Below are the calculated bulk modulus, elastic constant C11 and shear modulus of 16 crystals with the half-Heusler structure. The calculations used PET-OMat-S as implemented in UPET. The mean atomic mass in the table comes from the formula of each crystal rather than from the calculations.

| crystal | bulk modulus (GPa) | C11 (GPa) | shear modulus (GPa) | mean atomic mass (u) |
|---|---|---|---|---|
| RuWSi | 237 | 300 | 71.3 | 104.3 |
| PdRuGe | 171 | 239 | 53.6 | 93.4 |
| ZrCoP | 170 | 303 | 86.7 | 60.4 |
| CoRuSi | 166 | 205 | 30.8 | 62.7 |
| NbGaPt | 156 | 208 | 57.7 | 119.2 |
| CoSiGe | 147 | 209 | 53.8 | 53.2 |
| TaTlPt | 146 | 204 | 53.3 | 193.5 |
| HfGaAu | 124 | 170 | 49.4 | 148.4 |
| ScPtSb | 108 | 163 | 51.6 | 120.6 |
| AlInPt | 108 | 138 | 23.6 | 112.3 |
| ScPdSb | 102 | 152 | 49.3 | 91.0 |
| MnAuSi | 98 | 117 | 24.0 | 93.3 |
| LaPtSb | 86 | 149 | 30.8 | 151.9 |
| GaCuSi | 84 | 95 | 12.7 | 53.8 |
| MgMnBi | 41 | 47 | 8.7 | 96.1 |
| NaLiSe | 27 | 50 | 10.0 | 36.3 |

The highest bulk modulus in the table belongs to RuWSi (237 GPa), the lowest to NaLiSe (27 GPa). On the whole, bulk modulus and elastic constant C11 rise together in this table: where the bulk modulus is higher, the elastic constant C11 is mostly higher too. A departure from this pattern is seen for CoRuSi and CoSiGe. Their bulk moduli are 166 GPa and 147 GPa, so CoRuSi has the higher bulk modulus, but the elastic constants C11 are 205 GPa and 209 GPa, so the elastic constant C11 of CoRuSi is lower. Among the 3 crystals that contain ruthenium, the bulk modulus averages 191 GPa. For the remaining crystals, the average is 107 GPa.